Computed lattice parameter b and minimum direct gap for crystals of space group Cmcm

The table lists lattice parameter b and minimum direct gap for 6 crystals of space group Cmcm. All values were calculated with PBE+D3(BJ) in the unnamed code.

| crystal | b (Å) | minimum direct gap (eV) |
|---|---|---|
| K2AuF5 | 12.25 | 0.8 |
| SiPbO3 | 11.10 | 1.3 |
| Li2AuF5 | 10.43 | 1.4 |
| PbGeO3 | 11.04 | 1.9 |
| SnPbO3 | 11.09 | 2.0 |
| LiHO | 10.39 | 4.0 |

Crystals with a larger lattice parameter b mostly have a smaller minimum direct gap. Compare SnPbO3 and Li2AuF5. The lattice parameter b is larger for SnPbO3 (11.09 Å) than for Li2AuF5 (10.43 Å). The minimum direct gap is larger for SnPbO3 (2.0 eV) than for Li2AuF5 (1.4 eV). Compare Li2AuF5 and LiHO. Their lattice parameter b is almost equal (10.43 Å and 10.39 Å), but their minimum direct gap is not (1.4 eV and 4.0 eV). The minimum direct gap is largest for LiHO (4.0 eV) and smallest for K2AuF5 (0.8 eV).